Using VASP with rev-vdW-DF2, the work function and density of states near the Fermi level were calculated for each of 10 sheets that contain copper, and the table records the results.

```
crystal          form  work function (eV)  DOS within 0.2 eV of the Fermi level (states/eV per atom)
CuSn2O3  single layer                 4.4                                                      0.186
AlCuSe2  single layer                 4.6                                                      0.199
CuSnO2       2 layers                 4.7                                                      0.272
CuCl2        5 layers                 6.7                                                      0.416
FeCuCl4      2 layers                 6.4                                                      0.609
CrCuTe2  single layer                 4.8                                                      0.723
CuSe         2 layers                 5.7                                                      0.745
CuBr2    single layer                 6.2                                                      0.888
FeCuI4   single layer                 5.5                                                      1.028
CuO2         2 layers                 7.9                                                      1.210
```

The work function was largest for CuO2 and smallest for CuSn2O3, with values of 7.9 eV and 4.4 eV. On the whole, the density of states near the Fermi level was higher where the work function was larger. Comparing CuCl2 with FeCuI4 gave a counterexample. The work function of CuCl2, 6.7 eV, was larger than that of FeCuI4, 5.5 eV, whereas its density of states near the Fermi level, 0.416 states/eV per atom, was lower than the 1.028 states/eV per atom found for FeCuI4. Likewise, FeCuCl4 did not follow the pattern. Its work function was 6.4 eV, larger than the 5.7 eV of CuSe, while its density of states near the Fermi level was 0.609 states/eV per atom and thus lower than the 0.745 states/eV per atom found for CuSe.